**Calculated surface energy relative to the bulk and H2, electron affinity and band gap of films with (110) faces**

Here you will find 13 films with (110) faces, each with its surface energy relative to the bulk and H2, electron affinity and band gap. None of these values are measured. They come from PBEsol calculations run in VASP 6.6.1.

| crystal | crystal structure | film | surface energy against bulk and H2 (J/m²) | electron affinity (eV) | band gap (eV) |
|---|---|---|---|---|---|
| GeSn(110) | zinc blende | 10.8 Å, H-capped | 0.425 | 3.94 | 0.46 |
| SiGe7(110) | C2/m | 13.0 Å, H-capped | 0.277 | 3.91 | 0.49 |
| Sn(110) | diamond | 9.2 Å, H-capped | 0.481 | 3.94 | 0.56 |
| SiSn(110) | zinc blende | 10.6 Å, H-capped | 0.317 | 3.51 | 0.98 |
| SiGe(110) | zinc blende | 7.9 Å, H-capped | 0.243 | 3.39 | 1.14 |
| Si3Ge(110) | Pmn2_1 | 10.4 Å, H-capped | 0.283 | 3.65 | 1.26 |
| Ge(110) | Ia-3 | 4.9 Å, H-capped | 0.318 | 3.45 | 1.37 |
| SiGe3(110) | C2/m | 7.6 Å, H-capped | 0.326 | 3.26 | 1.55 |
| SiGeSn(110) | C2/m | 7.9 Å, H-capped | 0.424 | 3.34 | 1.59 |
| SiC(110) | zinc blende | 10.8 Å, H-capped | -0.031 | 3.40 | 1.68 |
| C(110) | diamond | 16.4 Å, H-capped | -0.793 | 0.95 | 2.01 |
| Si(110) | diamond | 3.8 Å, H-capped | 0.171 | 3.04 | 2.04 |
| SnC(110) | zinc blende | 7.1 Å, H-capped | -0.219 | 2.47 | 2.10 |

Of the crystals listed, Sn(110) has the highest surface energy relative to the bulk and H2 (0.481 J/m²) and C(110) the lowest (-0.793 J/m²). Across the table, a larger electron affinity tends to go with a higher surface energy relative to the bulk and H2. SiGe7(110) and SiGeSn(110) go against this tendency. SiGe7(110) has the larger electron affinity of the two (3.91 eV against 3.34 eV), yet its surface energy relative to the bulk and H2 (0.277 J/m²) is lower than that of SiGeSn(110) (0.424 J/m²). If you separate the 3 crystals that contain carbon from the others, their mean surface energy relative to the bulk and H2 is -0.348 J/m², against 0.327 J/m² for the remainder.